This table holds density and effective hole mass of 9 crystals of 5 elements. Each value is a PBE result from CP2K.

```
crystal        structure  density (g/cm³)  hole mass (mₑ)
LuScAlBiO6            R3              7.3            4.14
LaYTaNbO8             P2              6.6            1.87
LaYTaNbO8             C2              6.5            1.77
MgHfTiPbO6           R3m              6.9            1.69
HfSiGeSnO8           P-1              6.7            1.66
Ba4Nb2AlFeO12       Amm2              6.1            1.44
BaSrTiSnO6          Pmmm              5.9            1.15
LiY3TeSeS3           P-6              2.9            0.82
ScBiSb2Te4Se2         Pm              5.8            0.37
```

Effective hole mass and density tend to rise together. A larger effective hole mass usually comes with a higher density. LaYTaNbO8 (P2) and MgHfTiPbO6 go against this. LaYTaNbO8 (P2) has the larger effective hole mass (1.87 mₑ against 1.69 mₑ), yet its density is lower: 6.6 g/cm³ against 6.9 g/cm³. Mean density: 5.3 g/cm³ for the 3 crystals that contain yttrium, 6.5 g/cm³ for the others. Of all entries, LuScAlBiO6 shows the highest density (7.3 g/cm³) and LiY3TeSeS3 the lowest (2.9 g/cm³). PBE usually gives volumes slightly larger than measured, and so densities slightly too low.